## Computed values for crystals that contain carbon: volume per atom and density

For 11 crystals that contain carbon, the volume per atom and density were calculated with LDA, using SIESTA, and are collected in the table below. Unlike the other columns, the mean atomic mass comes from the formula alone and was not calculated.

| crystal | structure | volume per atom (Å³) | density (g/cm³) | mean atomic mass (u) |
|---|---|---|---|---|
| Ti2AlC | P6_3/mmc | 13.37 | 4.18 | 33.7 |
| Ti8CN3 | C222 | 12.28 | 4.92 | 36.4 |
| Ge4C | Imma | 18.36 | 5.47 | 60.5 |
| Ge5Sn2C | P3m1 | 22.68 | 5.61 | 76.6 |
| Ge2Sn3C | I-4m2 | 23.73 | 5.99 | 85.6 |
| VBiC2 | R3m | 16.37 | 7.20 | 71.0 |
| Ge2PbC3 | P3m1 | 14.16 | 7.59 | 64.7 |
| HfMoC2 | P-3m1 | 11.45 | 10.82 | 74.6 |
| Hf3W2C5 | I-4m2 | 14.01 | 11.42 | 96.3 |
| Ta2NbW2C5 | C2/m | 10.53 | 13.92 | 88.3 |
| Ta4CN3 | Cmmm | 10.49 | 15.40 | 97.2 |

Crystals with a higher mean atomic mass tend to have a higher density as well, though not without exception. An exception can be seen in Ge5Sn2C and Ge2PbC3. With a mean atomic mass of 76.6 u against 64.7 u, Ge5Sn2C has the higher mean atomic mass, and still its density is lower: 5.61 g/cm³ against 7.59 g/cm³ for Ge2PbC3. Although the atoms of Ge5Sn2C are heavier, Ge5Sn2C is the less dense of the two, because its atoms take up more room: 22.68 Å³ per atom against 14.16 Å³ for Ge2PbC3. If we take only the 4 crystals that contain germanium, the mean density is 6.17 g/cm³. The crystals outside this group give a mean of 9.69 g/cm³. With 15.40 g/cm³, the density of Ta4CN3 is the highest in the table. The density of Ti2AlC, 4.18 g/cm³, is the lowest. Measured volumes are usually a little larger than those from LDA, and measured densities correspondingly a little lower.